# Results for crystals of two elements: elastic constant C44 and density of states near the Fermi level

For 11 crystals of two elements, we calculated the elastic constant C44 and density of states near the Fermi level with LDA, using CP2K. The results are collected in the following table.

| crystal | structure | C44 (GPa) | DOS within 0.2 eV of the Fermi level (states/eV per atom) |
|---|---|---|---|
| InSb | rock salt | 7 | 0.61 |
| GaGe | zinc blende | 3 | 0.55 |
| ZrAs | rock salt | 39 | 0.48 |
| La3Sn | Cu3Au type | 34 | 1.20 |
| GaSe | P6_3/mmc | 8 | 0.38 |
| Ge3Sn | P-4m2 | 53 | 0.03 |
| CaCd | CsCl type | 35 | 0.63 |
| TiAs | rock salt | 45 | 0.72 |
| ScBi | rock salt | 23 | 0.19 |
| VSi2 | P6_222 | 149 | 0.57 |
| CoBi | NiAs type | 85 | 0.86 |

In this table, the density of states near the Fermi level and the elastic constant C44 show no clear relation.